**Crystals of three elements: formation energy, mean nearest-neighbour distance and density**

The table below lists 11 crystals of three elements with their formation energy, mean nearest-neighbour distance and density, all calculated with r2SCAN in the unnamed code.

```
crystal,structure,formation energy (eV/atom),mean nearest-neighbour distance (Å),density (g/cm³)
TlBiS2,P-6m2,-0.1738,2.846,6.46
LiY2Si2,P4/mbm,-0.7226,2.703,3.71
Al4Sb3As,R3m,-0.3283,2.591,4.10
Ta2Nb3P5,R-3m,-0.6235,2.518,8.17
PdPtGe2,Pmn2_1,-0.4622,2.486,11.39
Ga3B2Sb5,R3m,0.1457,2.443,5.71
TiPtSi2,Pmc2_1,-0.5153,2.408,8.44
Al4InN5,R-3m,-1.0438,2.065,5.34
MgSnO2,P4_2mc,-1.8918,2.041,4.09
ZrTiO4,Cmmm,-3.4607,1.989,4.84
AlInO3,P6_3/mmc,-2.5486,1.936,5.80
```

For the formation energy, the range runs from -3.4607 eV/atom for ZrTiO4 up to 0.1457 eV/atom for Ga3B2Sb5. The mean nearest-neighbour distance and the formation energy mostly move together here. A crystal with a larger mean nearest-neighbour distance usually also has a higher formation energy. For LiY2Si2 against Ga3B2Sb5 it works the other way: the larger mean nearest-neighbour distance belongs to LiY2Si2 (2.703 Å against 2.443 Å), but the formation energy of LiY2Si2 is lower (-0.7226 eV/atom against 0.1457 eV/atom).